## Computed density of states near the Fermi level, degree of spin polarisation near the Fermi level, mean nearest-neighbour distance and maximum atomic spin moment for crystals of space group Pmc2_1

Collected here are the density of states near the Fermi level, degree of spin polarisation near the Fermi level, mean nearest-neighbour distance and maximum atomic spin moment of 8 crystals of space group Pmc2_1. None of the values is taken from experiment, since each was obtained in a PBE calculation with VASP 6.6.1.

```
crystal	DOS within 0.2 eV of the Fermi level (states/eV per atom)	degree of spin polarisation (%)	mean nearest-neighbour distance (Å)	max. spin moment of an atom (μB)
Al2FeCo	0.84	49	2.4650	1.96
Ga2FeCo	0.83	51	2.5103	2.10
FeNiGe2	0.77	53	2.3610	1.20
ZnCuO2	0.73	70	1.9866	0.56
FeCoC2	0.55	22	1.7276	2.07
MnRuP2	0.55	24	2.2746	0.31
FeCoB2	0.55	61	1.9595	1.14
Mn2AsP	0.52	51	2.3026	1.71
```

At the upper end of the mean nearest-neighbour distance values stands Ga2FeCo with 2.5103 Å, and at the lower end stands FeCoC2 with 1.7276 Å. A general tendency emerges from the data, in that a larger mean nearest-neighbour distance is usually found in crystals with a higher density of states near the Fermi level. One pair that departs from this trend is ZnCuO2 and Mn2AsP. Although the density of states near the Fermi level of ZnCuO2 is higher (0.73 states/eV per atom compared with 0.52 states/eV per atom), its mean nearest-neighbour distance of 1.9866 Å is smaller than the 2.3026 Å found for Mn2AsP.